The values in the following table, the formation energy and mean nearest-neighbour distance of 15 crystals that contain aluminium, were obtained from SevenNet-0 calculations in SevenNet 0.13.0. The mean atomic mass listed here follows from the formula and is not an outcome of the calculations.

```
crystal      structure  formation energy (eV/atom)  mean atomic mass (u)  mean nearest-neighbour distance (Å)
BaAl4           I4/mmm                     -0.2641                  49.1                                 2.88
TiAl2Ag         P4/mmm                     -0.2739                  52.4                                 2.81
AlIn2P3             Cm                     -0.3436                  58.3                                 2.48
InAlN2            R-3m                     -0.3759                  42.5                                 2.16
TaAlCo2         P4/mmm                     -0.4120                  81.4                                 2.56
ErMn2AlAs         I4mm                     -0.4918                  75.8                                 2.54
Al2GaInN4         P3m1                     -0.7622                  36.8                                 1.95
Al2GaInN4           Cm                     -0.7626                  36.8                                 1.95
Al4Ni2RhRu        R-3m                     -0.8134                  53.7                                 2.53
Al2InN3         Cmc2_1                     -0.9394                  35.1                                 1.95
AlBN2            P-4m2                     -1.0277                  16.5                                 1.70
Sc2Al2GaN5        Imm2                     -1.2999                  28.4                                 1.96
Rb2Al2Sb2O7      P-3m1                     -2.1930                  44.6                                 2.00
Al2SiO5           Pnma                     -2.9707                  20.3                                 1.69
La3YAl4O12       Im-3m                     -3.3088                  40.3                                 2.05
```

The largest mean nearest-neighbour distance belongs to BaAl4 (2.88 Å) and the smallest to Al2SiO5 (1.69 Å). The mean atomic mass and the mean nearest-neighbour distance largely go together: a higher mean atomic mass usually comes with a larger mean nearest-neighbour distance.

One exception is AlIn2P3, which has a higher mean atomic mass than BaAl4 (58.3 u against 49.1 u) but a smaller mean nearest-neighbour distance (2.48 Å against 2.88 Å). Another counterexample follows from comparing ErMn2AlAs with TiAl2Ag. Although the mean atomic mass of ErMn2AlAs is higher (75.8 u against 52.4 u), the mean nearest-neighbour distance of ErMn2AlAs is smaller, with 2.54 Å compared with 2.81 Å for TiAl2Ag.